For 12 films that contain germanium, the following table gives the ionisation energy, surface energy and minimum direct gap as calculated with LDA in SIESTA.

```
crystal,crystal structure,film,ionisation energy (eV),surface energy (J/m²),minimum direct gap (eV)
GeSn2C(11-20),P3m1,3.9 Å,4.6,0.609,0.254
CaSiGe(11-20),R3m,9.7 Å,3.2,1.099,0.324
VGe2Sb(11-20),R3m,3.6 Å,4.9,0.923,0.400
BeGeAs2(11-20),R3m,7.6 Å,5.1,1.016,0.630
GeTe(11-20),R3m,12.7 Å,4.9,0.436,0.686
GeSnTeSe(11-20),R3m,8.3 Å,4.8,0.460,0.763
GeSnO4(010),Cmmm,10.0 Å,7.4,1.440,0.766
GeSnSe2(110),Cmc2_1,12.5 Å,4.7,0.431,0.822
Ge2TeS(11-20),R3m,8.0 Å,5.0,0.422,0.850
MgGeAs2(110),I-42d,10.6 Å,5.3,0.764,0.874
MgGeO3(001),Pnma,7.4 Å,6.9,1.695,1.671
GeO2(100),rutile,11.2 Å,8.5,1.369,1.841
```

In most cases, a crystal with a higher ionisation energy also has a larger minimum direct gap. BeGeAs2(11-20) and GeSnSe2(110) go against this tendency: BeGeAs2(11-20) has the higher ionisation energy (5.1 eV against 4.7 eV), yet its minimum direct gap is smaller (0.630 eV against 0.822 eV). The ionisation energy ranges from 3.2 eV for CaSiGe(11-20) to 8.5 eV for GeO2(100).